Calculated densities of states near the Fermi level for crystals that contain aluminium

For 18 crystals that contain aluminium, the densities of states near the Fermi level were computed at the vdW-DF-cx level with SIESTA. The values are given in the table. The calculations were carried out on structures relaxed with r2SCAN. The column for mean atomic mass followed from the composition alone and did not depend on the calculations.

```
crystal       structure  mean atomic mass (u)  DOS within 0.2 eV of the Fermi level (states/eV per atom)
AlGaInSb3          I4mm                 96.13                                                      0.477
TiNbAl3IrRu4       Amm2                 81.82                                                      0.389
AlCu2Mo3         P4/mmm                 73.65                                                      0.575
AlGaInAs3          I4mm                 72.72                                                      0.335
Nb3AlCu2         P4/mmm                 72.13                                                      0.658
HfAl3            I4/mmm                 64.86                                                      0.287
LaNbAlPbO6        F-43m                 56.20                                                      0.514
Al5Ir              Pmmm                 54.52                                                      0.372
AlGaInP3           I4mm                 50.74                                                      0.303
Ti3AlCu2         P4/mmm                 49.61                                                      1.028
Sc3AlCu2         P4/mmm                 48.16                                                      0.660
Al3CoNiCu          Amm2                 43.69                                                      0.433
NbAl3            I4/mmm                 43.46                                                      0.156
NbAlSiC             R3m                 40.00                                                      0.283
Al5Ru              Pmmm                 39.33                                                      0.396
TiAl             P4/nmm                 37.42                                                      0.956
Al5Cu              Pmmm                 33.08                                                      0.343
Ti5Al2C3           R-3m                 32.93                                                      0.339
```

The values gave no indication of a clear link between the mean atomic mass and the density of states near the Fermi level. Along the series AlGaInP3 0.303 states/eV per atom, AlGaInAs3 0.335 states/eV per atom, AlGaInSb3 0.477 states/eV per atom, in which one element was replaced by the next one down its group, the density of states near the Fermi level rose at every step.

A mean density of states near the Fermi level of 0.678 states/eV per atom was found for the 4 crystals that contain titanium, and one of 0.414 states/eV per atom for the rest. The density of states near the Fermi level ranged from 0.156 states/eV per atom for NbAl3 to 1.028 states/eV per atom for Ti3AlCu2.

Whether every crystal considered here can be synthesised was not addressed by these calculations, and some of them are known only in theory.